**Net spin moments per atom of crystals that contain lithium**

The table below lists the net spin moments per atom of 10 crystals that contain lithium, as calculated with r2SCAN in VASP. All structures used here were previously relaxed with PBE+U. The column giving the mean atomic mass follows from the formula and therefore carries no computational uncertainty.

| crystal | net moment per atom (μB) | mean atomic mass (u) |
|---|---|---|
| RbLiCrO3 (Cmcm) | 0.333 | 32.1 |
| LiMnRuO4 (Imma) | 0.285 | 32.4 |
| LiVPbF6 (P-31c) | 0.222 | 42.1 |
| LiCoPdF6 (P4_2nm) | 0.222 | 31.8 |
| Li2MgV3O8 (P31c) | 0.214 | 22.8 |
| Li6NiB4O10 (P-1) | 0.095 | 14.5 |
| Li6V7O14 (P-1) | 0.037 | 23.0 |
| LiVPdF6 (P-31c) | 0.000 | 30.9 |
| LiFeF4 (P2_1/c) | 0.000 | 23.1 |
| Li7VO6 (R3) | 0.000 | 14.0 |

For most pairs of crystals in the table, the one with the larger net spin moment per atom also has the higher mean atomic mass. The tendency does not hold for Li2MgV3O8 and LiVPdF6. With a net spin moment per atom of 0.214 μB, Li2MgV3O8 exceeds LiVPdF6 (0.000 μB) in this respect, but its mean atomic mass of 22.8 u is lower than that of LiVPdF6, which is 30.9 u. The same departure is seen for Li6NiB4O10 relative to LiFeF4: with 0.095 μB against 0.000 μB, Li6NiB4O10 has the larger net spin moment per atom, and yet its mean atomic mass (14.5 u) is lower than that of LiFeF4 (23.1 u).